Using the unnamed code, the mean nearest-neighbour distance, ionisation energy and minimum direct gap of the 11 films that contain tin collected in this table were computed with r2SCAN.

| crystal | crystal structure | film | mean nearest-neighbour distance (Å) | ionisation energy (eV) | minimum direct gap (eV) |
|---|---|---|---|---|---|
| IrSnSe(100) | P2_1/c | 11.8 Å | 2.4957 | 4.329 | 0.42 |
| ZnSnSbAs(11-20) | R3m | 8.5 Å | 2.5539 | 4.888 | 0.76 |
| BeSnP2(110) | – | 10 Å, P at the surface | 2.2360 | 5.415 | 0.91 |
| SnPbO3(110) | Cmcm | 6.2 Å | 2.0734 | 5.573 | 2.20 |
| Ca2SnO4(100) | Pbam | 14.3 Å | 2.1305 | 5.790 | 2.26 |
| Sn3N4(0001) | P6_3/m | 5.2 Å | 2.0011 | 5.816 | 0.33 |
| SnSeS(110) | – | 8 Å, S at the surface | 2.5595 | 6.020 | 1.00 |
| CaSnO3(11-20) | R-3 | 8.3 Å | 2.0746 | 6.505 | 2.70 |
| Si3SnF(100) | – | 13 Å, H-capped, F at the surface | 2.1200 | 6.767 | 0.97 |
| HfSnO4(110) | I4_1/amd | 9.6 Å | 1.9774 | 7.459 | 2.62 |
| Ge2SnO6(001) | C2/c | 7.9 Å | 1.8018 | 7.471 | 1.72 |

At the upper end of the range of mean nearest-neighbour distance lies SnSeS(110) with 2.5595 Å, and at the lower end Ge2SnO6(001) with 1.8018 Å. Moving to entries with a larger mean nearest-neighbour distance, one usually finds that the ionisation energy is lower. An exception is SnSeS(110): its mean nearest-neighbour distance (2.5595 Å) is larger than that of BeSnP2(110) (2.2360 Å), yet its ionisation energy, 6.020 eV, is higher than that of BeSnP2(110) (5.415 eV). A similar mean nearest-neighbour distance does not guarantee a similar ionisation energy: Sn3N4(0001) and HfSnO4(110) have 2.0011 Å and 1.9774 Å, respectively, but 5.816 eV and 7.459 eV.